Below are the formation energy and volume per atom of 14 crystals that contain selenium. All values come from SevenNet-l3i5 calculations run in SevenNet.

| crystal | formation energy (eV/atom) | volume per atom (Å³) |
|---|---|---|
| Cd3SeC (Pmmm) | 0.416 | 22.4 |
| GeBi2Te2Se2 (Imm2) | −0.165 | 31.7 |
| MnPtSe2 (P-3m1) | −0.187 | 19.8 |
| SnSeS (P4/mbm) | −0.202 | 24.8 |
| Rh3Ge2Se2 (R-3m) | −0.276 | 17.0 |
| AlWSe4 (Cmmm) | −0.314 | 23.3 |
| NbMoTe2Se2 (P2/m) | −0.475 | 26.5 |
| Zn2Pb3Se2S3 (R3m) | −0.501 | 30.3 |
| Pb5SeS4 (C2/m) | −0.546 | 27.7 |
| Cd4TeSeS2 (Cm) | −0.572 | 29.5 |
| Hf2TiSe6 (Immm) | −0.931 | 22.5 |
| KLaNb2Se6 (P4/mmm) | −0.975 | 27.0 |
| Mg2Zn2Se3S (Pm) | −1.011 | 24.4 |
| CaSeO4 (F-43m) | −1.176 | 17.2 |

At 31.7 Å³, the volume per atom of GeBi2Te2Se2 is the largest in the table. The smallest is that of Rh3Ge2Se2, at 17.0 Å³. The formation energy and the volume per atom show no clear relation in this table. The 3 crystals that contain tellurium have a mean volume per atom of 29.2 Å³, the others one of 23.3 Å³.